# Results for crystals that contain oxygen: volume per atom and density of states near the Fermi level

Listed below are the volume per atom and density of states near the Fermi level of 6 crystals that contain oxygen, each computed at the PBEsol level with ABINIT.

| crystal | structure | volume per atom (Å³) | DOS within 0.2 eV of the Fermi level (states/eV per atom) |
|---|---|---|---|
| Y6Al2O | Fm-3m | 23.460 | 0.772 |
| Bi2TeO2 | I4/mmm | 19.955 | 0.046 |
| Ti6O | P-31m | 14.810 | 0.753 |
| V4P2O | P-6m2 | 12.656 | 1.160 |
| CeGaO3 | cubic perovskite | 11.439 | 1.802 |
| TcO2 | fluorite | 9.225 | 1.264 |

When the crystals were compared pairwise, the one with the higher density of states near the Fermi level usually had the smaller volume per atom. An exception was Y6Al2O, whose density of states near the Fermi level of 0.772 states/eV per atom exceeded the 0.046 states/eV per atom of Bi2TeO2, while its volume per atom of 23.460 Å³ was larger than the 19.955 Å³ of Bi2TeO2. Of the crystals in the table, Y6Al2O had the largest volume per atom (23.460 Å³) and TcO2 the smallest volume per atom (9.225 Å³).